We calculated the maximum gap near the Fermi level, outward shift of the neighbours and maximum shift of a host atom of 9 point defects in crystals that contain oxygen with PBEsol as implemented in the unnamed plane-wave code, and the table that follows reports the values obtained.

```
crystal     crystal structure                                                                defect  max. gap near the Fermi level (eV)  mean outward shift of neighbours (Å)  max. shift of a host atom (Å)
Na6S5O                   P31m                           Na vacancy (11-fold site), cell of 35 atoms                                0.89                                   0.7                          0.703
MgZnO2                   P3m1  Mg vacancy, +2% biaxial strain in the (0001) plane, cell of 35 atoms                                1.82                                   0.3                          0.438
LiTa2AgO6                  R3                            Ta vacancy (site 2 of 2), cell of 39 atoms                                1.94                                   0.1                          1.176
TaVAl2O8                   Cm                            Al vacancy (site 1 of 2), cell of 35 atoms                                1.83                                   0.1                          0.293
NaLiNb2O6                  R3                                   Na-on-Li antisite, cell of 40 atoms                                3.09                                   0.1                          0.130
Ba2HfTiO6               Fm-3m                                   Hf-on-Ti antisite, cell of 40 atoms                                2.57                                   0.1                          0.060
AlGa3O6                    R3                                   Ga-on-Al antisite, cell of 40 atoms                                3.24                                   0.1                          0.065
AlGaO3                     Cm                   O vacancy (next to 1 Al and 3 Ga), cell of 29 atoms                                2.72                                  -0.1                          0.386
Al2Ga2SiO8               C2/m                   O vacancy (next to 1 Al and 3 Ga), cell of 38 atoms                                2.89                                  -0.1                          0.189
```

As a rule, though not without exceptions, the crystals with a larger maximum shift of a host atom are those with a smaller maximum gap near the Fermi level. Not all crystals follow the trend, as the Ta vacancy in LiTa2AgO6 and the Mg vacancy in MgZnO2 show. The maximum shift of a host atom is larger for the Ta vacancy in LiTa2AgO6 (1.176 Å versus 0.438 Å), but the maximum gap near the Fermi level of the Ta vacancy in LiTa2AgO6, 1.94 eV, is larger than that of the Mg vacancy in MgZnO2, 1.82 eV. At the upper end of the maximum gap near the Fermi level values stands the Ga-on-Al antisite in AlGa3O6 with 3.24 eV, and at the lower end stands the Na vacancy in Na6S5O with 0.89 eV.